# Calculated defect formation energy, density of states near the Fermi level, outward shift of the neighbours and maximum shift of a host atom for point defects in crystals that contain gallium

I ran r2SCAN calculations in the unnamed plane-wave code for 9 point defects in crystals that contain gallium, and the table collects the resulting defect formation energy, density of states near the Fermi level, outward shift of the neighbours and maximum shift of a host atom.

| crystal | crystal structure | defect | defect formation energy (eV) | DOS within 0.4 eV of the Fermi level (states/eV per atom) | mean outward shift of neighbours (Å) | max. shift of a host atom (Å) |
|---|---|---|---|---|---|---|
| GaInBAs3 | P3m1 | Ga-on-In antisite, cell of 24 atoms | −0.58 | 0.0 | −0.12 | 0.20 |
| ThGaRh | P-62m | Ga-on-Rh antisite (next to 3 Ga and 6 Th), cell of 27 atoms | 1.23 | 0.6 | 0.05 | 0.12 |
| GaIn2Sb3 | P3m1 | In vacancy (site 1 of 2), cell of 23 atoms | 2.66 | 0.3 | −0.34 | 0.40 |
| ZrAl2Ga | I4/mmm | Al vacancy, cell of 35 atoms | 2.64 | 0.4 | −0.03 | 0.14 |
| GaInP2 | R-3m | P vacancy, cell of 27 atoms | −0.51 | 0.3 | 0.20 | 0.25 |
| Nb6AlGa | Pm-3 | Al-on-Nb antisite, cell of 32 atoms | −0.55 | 1.0 | 0.02 | 0.12 |
| AlGa5Ru6 | Pmmm | Al-on-Ga antisite (site 1 of 3), cell of 24 atoms | −0.80 | 0.7 | 0.00 | 0.02 |
| V5Ga2C3 | R-3m | V-on-Ga antisite, cell of 40 atoms | 1.04 | 0.5 | 0.00 | 0.03 |
| YGa3Pt | I-4m2 | Pt-on-Ga antisite (5-fold site), cell of 25 atoms | −0.45 | 0.4 | 0.02 | 0.29 |

- The densities of states near the Fermi level range from 0.0 states/eV per atom for the Ga-on-In antisite in GaInBAs3 up to 1.0 states/eV per atom for the Al-on-Nb antisite in Nb6AlGa.
- The maximum shift of a host atom and the density of states near the Fermi level largely move against each other: the larger the one, the lower the other, as a rule.
- The rule does not hold for the Pt-on-Ga antisite in YGa3Pt compared with the Ga-on-In antisite in GaInBAs3. Its maximum shift of a host atom is larger (0.29 Å versus 0.20 Å), but its density of states near the Fermi level is higher (0.4 states/eV per atom versus 0.0 states/eV per atom).
- Splitting the table in two, I get a mean density of states near the Fermi level of 0.2 states/eV per atom for the 3 crystals that contain indium and of 0.6 states/eV per atom for the rest.

These are neutral defects, with energies counted for atoms exchanged with the pure elements.